I ran PBEsol calculations in CP2K 2026.2 for 8 films with (110) faces and collected their density of states near the Fermi level and work function in the table below. The geometries come from an earlier relaxation with r2SCAN.

```
crystal           crystal structure    film  DOS within 0.2 eV of the Fermi level (states/eV per atom)  work function (eV)
Al2NiRh(110)                 P4/mmm   8.3 Å                                                       0.46                4.93
Al5Ni2PtRu2(110)             P4/mmm   8.5 Å                                                       0.51                4.88
Al5Co2NiIr2(110)               P2/m  10.6 Å                                                       0.55                4.56
WSi2(110)                    I4/mmm   6.8 Å                                                       0.73                4.46
LiPd2Ge(110)                Heusler   8.5 Å                                                       0.39                4.33
Mo6C5(110)                     C2/m  13.2 Å                                                       0.43                4.08
Nb2VCN2(110)                 I4/mmm   8.6 Å                                                       0.51                3.60
Ta2CN(110)                   Cmc2_1   4.1 Å                                                       0.70                3.15
```

No crystal in the table exceeds Al2NiRh(110) in work function (4.93 eV), and none falls below Ta2CN(110) (3.15 eV). Density of states near the Fermi level and work function do not appear to be related in any obvious way here. Taking only the 3 crystals that contain carbon, I get a mean work function of 3.61 eV, compared with 4.63 eV for all other entries.